# Ionisation energy and minimum direct gap in films with (11-20) faces

For 8 films with (11-20) faces, the ionisation energy and minimum direct gap given below were obtained from r2SCAN calculations performed in GPAW 26.7.0.

```
crystal           crystal structure    film  ionisation energy (eV)  minimum direct gap (eV)
AlGaInAs3(11-20)               P3m1   6.2 Å                   5.385                    0.930
GeTe(11-20)                     R3m   8.4 Å                   4.900                    0.944
SrCuSb(11-20)              P6_3/mmc   8.9 Å                   3.724                    1.055
Ga2SbAs(11-20)                 P3m1  10.6 Å                   5.033                    1.112
Ga2AsP(11-20)                   R3m   8.0 Å                   5.443                    1.987
ZnCdSe2(11-20)                 P3m1   8.3 Å                   6.106                    2.201
Al2InPN2(11-20)                P3m1   3.5 Å                   5.909                    2.533
Zn2BeSe2S(11-20)               P3m1   9.5 Å                   6.033                    2.898
```

Among the entries, the largest minimum direct gap belongs to Zn2BeSe2S(11-20), at 2.898 eV, and the smallest to AlGaInAs3(11-20), at 0.930 eV. Across the table, ionisation energy and minimum direct gap tend to increase together: crystals with a higher ionisation energy mostly have a larger minimum direct gap.

Comparing AlGaInAs3(11-20) with SrCuSb(11-20) gives a counterexample. The ionisation energy of AlGaInAs3(11-20) (5.385 eV) exceeds that of SrCuSb(11-20) (3.724 eV), while the minimum direct gap of AlGaInAs3(11-20) (0.930 eV) is smaller than that of SrCuSb(11-20) (1.055 eV). For AlGaInAs3(11-20) and Ga2AsP(11-20), the ionisation energy is almost the same (5.385 eV versus 5.443 eV), whereas the minimum direct gap differs distinctly (0.930 eV versus 1.987 eV).